The mean nearest-neighbour distance, effective hole mass, density and band gap of 9 crystals of space group R3m were calculated with r2SCAN+rVV10 in VASP 6.6.1 and are tabulated below.

```
crystal     mean nearest-neighbour distance (Å)  hole mass (mₑ)  density (g/cm³)  band gap (eV)
HfSi4GeN8                                1.8610             0.6            5.994          2.043
Zn4CdSe5                                 2.4571             0.4            5.408          1.366
Al2TeSe                                  2.5496             0.4            3.842          1.344
Mo4TeS7                                  2.4306             0.9            5.297          1.017
MoTe2                                    2.7240             1.4            7.498          0.914
Al2SbAs                                  2.5134             0.2            4.012          0.887
Ga2TeSe                                  2.4974             0.3            5.219          0.867
GeSb2Te2S2                               2.7903             0.4            5.591          0.834
GeSb2Te3S                                2.8977             0.1            5.933          0.358
```

A larger mean nearest-neighbour distance tends to go with a smaller band gap. The tendency does not hold for Al2TeSe and Ga2TeSe: the mean nearest-neighbour distance of Al2TeSe is larger (2.5496 Å against 2.4974 Å), while its band gap is larger (1.344 eV against 0.867 eV).

Crystals that contain antimony, 3 in number, average a band gap of 0.693 eV, the others 1.258 eV. The largest band gap, 2.043 eV, belongs to HfSi4GeN8, the smallest, 0.358 eV, to GeSb2Te3S.